Calculations with PET-MAD-S 1.6 in UPET give the elastic constant C13, maximum zone-centre phonon frequency without LO shift and elastic constant C11 of 7 crystals that contain fluorine. The table collects the results.

| crystal | C13 (GPa) | max. phonon at Γ, no LO shift (cm⁻¹) | C11 (GPa) |
|---|---|---|---|
| Mg2MoAs2F (P-6m2) | 68 | 607.5 | 111.0 |
| HfAlN2F (P-6m2) | 50 | 870.6 | 283.7 |
| CsAgF2 (P4/mmm) | 23 | 290.1 | 47.1 |
| Rb2CdPbF6 (P4/mmm) | 22 | 434.1 | 107.6 |
| KBiF6 (P4_2/mcm) | 17 | 587.9 | 30.3 |
| Li3ScCl4F2 (I4/mmm) | 12 | 848.6 | 47.4 |
| Rb2ClF (P4/mmm) | 6 | 182.9 | 36.0 |

On the whole, the elastic constant C11 is higher where the elastic constant C13 is higher. This is a tendency, not a law. Compare Mg2MoAs2F and HfAlN2F. The elastic constant C13 of Mg2MoAs2F is higher, at 68 GPa against 50 GPa. Yet its elastic constant C11 is lower: 111.0 GPa against 283.7 GPa. Among these crystals, the elastic constant C11 of HfAlN2F is highest, namely 283.7 GPa. That of KBiF6 is lowest, namely 30.3 GPa.